**Computed values: ionisation energy, minimum direct gap and electron affinity of films with (001) faces**

This table holds calculated ionisation energy, minimum direct gap and electron affinity for 9 films with (001) faces. The method was PBEsol, run in CP2K. Structural relaxation was done first, with r2SCAN, not with the method used for the values here.

\begin{tabular}{lrrrrr}
\hline
crystal & crystal structure & film & ionisation energy (eV) & minimum direct gap (eV) & electron affinity (eV) \\
\hline
Li4PH(001) & I4\_1/a & 6.0 Å & 3.4 & 1.7 & 1.86 \\
BaCuO2(001) & Cmcm & 4.0 Å & 3.8 & 0.6 & 3.30 \\
Si3Ge2(001) & C2/m & 16.1 Å, H-capped & 4.7 & 0.9 & 3.81 \\
RuS2(001) & Pa-3 & 11.2 Å & 5.1 & 1.0 & 4.27 \\
LuAgSe2(001) & P2\_12\_12\_1 & 13.4 Å & 5.8 & 1.3 & 4.53 \\
ScNbO4(001) & P2/c & 5.1 Å & 6.9 & 2.8 & 4.16 \\
HfMoN2O2(001) & C2/m & 13.0 Å & 7.0 & 1.3 & 5.79 \\
YNbO4(001) & P2/c & 7.9 Å & 7.3 & 3.7 & 3.77 \\
SiGeO4(001) & P-42\_1m & 5.6 Å & 8.2 & 3.1 & 5.34 \\
\hline
\end{tabular}

YNbO4(001) has the largest minimum direct gap in the table, at 3.7 eV. BaCuO2(001) has the smallest minimum direct gap, at 0.6 eV. On the whole, a crystal with a higher ionisation energy also has a larger minimum direct gap. This is a tendency, not a law. RuS2(001) is an exception. Its ionisation energy is higher than that of Li4PH(001) (5.1 eV against 3.4 eV). Yet its minimum direct gap is smaller: 1.0 eV against 1.7 eV. Compare ScNbO4(001) and HfMoN2O2(001). The ionisation energy is nearly equal, 6.9 eV against 7.0 eV, but the minimum direct gap is not: 2.8 eV for ScNbO4(001), 1.3 eV for HfMoN2O2(001). For the 5 crystals that contain oxygen, the minimum direct gap averages 2.3 eV. For all the others it averages 1.2 eV.